**Crystals that contain nitrogen: maximum atomic spin moment, degree of spin polarisation near the Fermi level and density of states near the Fermi level**

What follows are calculated maximum atomic spin moment, degree of spin polarisation near the Fermi level and density of states near the Fermi level for 11 crystals that contain nitrogen. I did the calculations in VASP at the LDA level. The crystal structures I started from were relaxed with PBE. The column with the mean atomic mass is taken from the formula, not from the calculations.

```
crystal              max. spin moment of an atom (μB)  mean atomic mass (u)  degree of spin polarisation (%)  DOS within 0.2 eV of the Fermi level (states/eV per atom)
HfCrN2 (P-3m1)                                   2.16                 64.62                            21.88                                                       0.42
RbMnCuN2 (P-4m2)                                 2.65                 46.39                            34.14                                                       0.57
Nb3Cr2N5 (C2/m)                                  2.26                 45.27                            21.35                                                       0.57
ZrTi2TaVN5 (Imm2)                                0.09                 48.89                             2.27                                                       0.58
Nb4VN5 (I4/mmm)                                  0.93                 49.26                            15.10                                                       0.59
Cs2Mn3SeN2 (P6/mmm)                              3.91                 67.20                            58.61                                                       0.60
Nb3CrC2N2 (P-6m2)                                1.45                 47.84                            12.53                                                       0.60
VWN2 (P4/mmm)                                    0.25                 65.70                             8.27                                                       0.82
Fe2Co2N (P4/mmm)                                 2.15                 48.71                            22.48                                                       1.08
Fe8CN (Fm-3m)                                    2.97                 47.28                            53.55                                                       1.17
Ni8CN (Fm-3m)                                    0.62                 49.56                            37.17                                                       1.64
```

I get the highest degree of spin polarisation near the Fermi level for Cs2Mn3SeN2 (58.61 %) and the lowest degree of spin polarisation near the Fermi level for ZrTi2TaVN5 (2.27 %). I see a general trend: a larger maximum atomic spin moment usually comes with a higher degree of spin polarisation near the Fermi level. Compare Nb3Cr2N5 with Ni8CN. The maximum atomic spin moment of Nb3Cr2N5 is 2.26 μB, that of Ni8CN 0.62 μB, but the degree of spin polarisation near the Fermi level of Nb3Cr2N5, 21.35 %, is lower than that of Ni8CN, 37.17 %. If I take only the 3 crystals that contain vanadium, the degree of spin polarisation near the Fermi level averages 8.55 %. The others average 32.71 %.